Maximum atomic spin moment and maximum gap near the Fermi level across nitrogen vacancies

Calculations with r2SCAN in VASP gave the maximum atomic spin moment and maximum gap near the Fermi level listed here. The table holds 10 nitrogen vacancies. These calculations start from structures relaxed with PBEsol.

| crystal | crystal structure | defect | max. spin moment of an atom (μB) | max. gap near the Fermi level (eV) |
|---|---|---|---|---|
| LiH2N | I-4 | N vacancy, cell of 31 atoms | 0.07 | 2.910 |
| YInN2 | R-3m | N vacancy, cell of 27 atoms | 0.08 | 1.165 |
| Zr3Si3N8 | R3 | N vacancy (next to 3 Si), cell of 27 atoms | 0.08 | 1.266 |
| Al2GaN3 | P6_3mc | N vacancy (next to 3 Al and 1 Ga), cell of 47 atoms | 0.10 | 2.459 |
| Al2Ga3N5 | Cm | N vacancy (site 3 of 5), cell of 29 atoms | 0.11 | 2.538 |
| Si3N4 | P31c | N vacancy (site 2 of 4), cell of 27 atoms | 0.11 | 2.589 |
| Ge3N4 | P6_3/m | N vacancy (site 1 of 2), cell of 27 atoms | 0.14 | 1.582 |
| YAl4GaN6 | Cm | N vacancy (site 1 of 6), cell of 35 atoms | 0.17 | 0.947 |
| Si2N2O | Cmc2_1 | N vacancy, cell of 29 atoms | 0.18 | 1.749 |
| AlBN2 | P3m1 | N vacancy (next to 1 B), −1% biaxial strain in the (0001) plane, cell of 35 atoms | 0.28 | 2.584 |

The largest maximum atomic spin moment in the table belongs to the N vacancy in AlBN2. The smallest belongs to the N vacancy in LiH2N. Sorting by maximum gap near the Fermi level gives no clear order in maximum atomic spin moment. The two look unrelated in this set. Group the crystals. 4 of them contain aluminium, with a mean maximum atomic spin moment of 0.17 μB. The others give a mean of 0.11 μB.